Computed density and degree of spin polarisation near the Fermi level for a set of crystals of three elements

The following table lists 8 crystals of three elements together with their density and degree of spin polarisation near the Fermi level, values that were obtained from PBEsol calculations carried out in GPAW.

| crystal | structure | density (g/cm³) | degree of spin polarisation (%) |
|---|---|---|---|
| Ni2PdPt | Pmm2 | 13.611 | 69 |
| CdCoO2 | R-3m | 7.726 | 98 |
| CrCo2Si | Heusler | 7.568 | 98 |
| ZnFeO2 | P4/mmm | 6.400 | 57 |
| CrGe2Se3 | Immm | 5.952 | 100 |
| CaRh2O6 | P-31m | 5.064 | 39 |
| Al5CoCu3 | P2/m | 4.664 | 15 |
| KTiSe2 | R3m | 4.421 | 36 |

Of all the crystals listed, Ni2PdPt shows the highest density (13.611 g/cm³), while the lowest density belongs to KTiSe2 (4.421 g/cm³). There is a general tendency for the degree of spin polarisation near the Fermi level to increase along with the density: a higher density usually goes together with a higher degree of spin polarisation near the Fermi level. Ni2PdPt runs against this tendency: its density of 13.611 g/cm³ is higher than that of CrGe2Se3 (5.952 g/cm³), yet its degree of spin polarisation near the Fermi level, 69 %, is lower than the 100 % found for CrGe2Se3.